Calculated volume per atom, formation energy, minimum direct gap and effective electron mass of crystals that contain oxygen

The following table summarises the volume per atom, formation energy, minimum direct gap and effective electron mass obtained so far for 11 crystals that contain oxygen. Every value comes from a calculation with PBE, run in VASP.

| crystal | structure | volume per atom (Å³) | formation energy (eV/atom) | minimum direct gap (eV) | electron mass (mₑ) |
|---|---|---|---|---|---|
| Al2GaIn3Cu6O12 | P-31m | 12.43 | -1.399 | 0.6 | 0.49 |
| Ga2Cd3SnO8 | Cm | 13.38 | -1.424 | 0.4 | 0.13 |
| Ga2O3 | Pbcn | 9.84 | -1.758 | 2.3 | 0.19 |
| Mg2ZnGeO4 | Amm2 | 13.93 | -1.795 | 2.0 | 0.81 |
| TaPb2BiO6 | Fm-3m | 15.90 | -1.641 | 1.1 | 0.33 |
| K2Si2Sn2O7 | P-3m1 | 16.49 | -2.217 | 3.2 | 0.55 |
| BaSrTiSnO6 | Pmmm | 13.43 | -2.660 | 2.8 | 0.39 |
| Tl6WO6 | R-3 | 24.20 | -1.115 | 1.8 | 0.68 |
| ZrTiGe2O8 | P2 | 12.02 | -2.359 | 2.7 | 1.67 |
| Hf3TiO8 | C222 | 13.54 | -3.434 | 3.0 | 1.01 |
| CaSc2HfO6 | R32 | 12.57 | -3.255 | 2.9 | 0.54 |

Among these crystals, K2Si2Sn2O7 has the largest minimum direct gap, at 3.2 eV, while Ga2Cd3SnO8 has the smallest, at 0.4 eV. There is a general tendency for the minimum direct gap to be smaller where the formation energy is higher, even if not every crystal follows it. This tendency does not hold everywhere. K2Si2Sn2O7 has a higher formation energy than BaSrTiSnO6 (-2.217 eV/atom against -2.660 eV/atom), yet its minimum direct gap of 3.2 eV is larger than the 2.8 eV of BaSrTiSnO6. A further exception appears in the comparison of Tl6WO6 with Ga2Cd3SnO8, where the higher formation energy belongs to Tl6WO6 (-1.115 eV/atom as opposed to -1.424 eV/atom) even though the minimum direct gap of Tl6WO6, 1.8 eV, is larger than that of Ga2Cd3SnO8, 0.4 eV. If we group together the 3 crystals that contain gallium, their mean minimum direct gap comes to 1.1 eV, while the other crystals average 2.4 eV.

Volumes calculated with PBE tend to be a little larger than measured ones, which makes the resulting densities slightly too low. Not all of the crystals considered here are necessarily accessible in practice, as calculations of this kind cannot show that, and some exist only on paper.